# Nitrogen-doped crystals: substitution energy, gap between filled and empty levels and change in volume per atom

Below are 10 nitrogen-doped crystals with their substitution energy, gap between filled and empty levels and change in volume per atom. Each value was computed in the unnamed code at the PBEsol level.

| crystal | crystal structure | defect | substitution energy (eV) | gap between filled and empty levels (eV) | change in volume (%) |
|---|---|---|---|---|---|
| Na4SeSO8 | F222 | N-doped, cell of 28 atoms | 4.9 | 0.67 | 1.125 |
| TiO2 | Pbcn | N-doped, cell of 24 atoms | 5.0 | 0.71 | 0.964 |
| ZrTiO4 | Pmc2_1 | N-doped, cell of 24 atoms | 5.6 | 0.31 | 0.769 |
| LuScSi2O7 | C2 | N-doped, cell of 33 atoms | 5.2 | 0.68 | 0.539 |
| BaTiO3 | Pmm2 | N-doped, +0.8% biaxial strain in the (100) plane, cell of 40 atoms | 5.2 | 0.28 | 0.383 |
| SrRu2O6 | P-31m | N-doped, cell of 27 atoms | 2.8 | 0.00 | 0.074 |
| Mg2ZnCdO4 | P4/mmm | N-doped, cell of 32 atoms | 4.5 | 0.00 | -0.353 |
| SrS | rock salt | N-doped, cell of 54 atoms | 5.0 | 0.00 | -1.062 |
| ScZrAgSe4 | Imma | N-doped, cell of 56 atoms | 1.0 | 0.00 | -2.005 |
| HgS | zinc blende | N-doped, cell of 32 atoms | 3.3 | 0.00 | -2.906 |

- A larger change in volume per atom usually goes with a larger gap between filled and empty levels in this table.
- Not all pairs follow the trend. N-doped Na4SeSO8 has a larger change in volume per atom than N-doped TiO2 (1.125 % vs. 0.964 %). Its gap between filled and empty levels is smaller, though: 0.67 eV vs. 0.71 eV.
- The change in volume per atom spans from -2.906 % for N-doped HgS to 1.125 % for N-doped Na4SeSO8.
- The 7 crystals that contain oxygen have a mean change in volume per atom of 0.500 %. The rest average -1.991 %.

All defects are taken as neutral. Defect energies refer to exchange of atoms with the pure elements.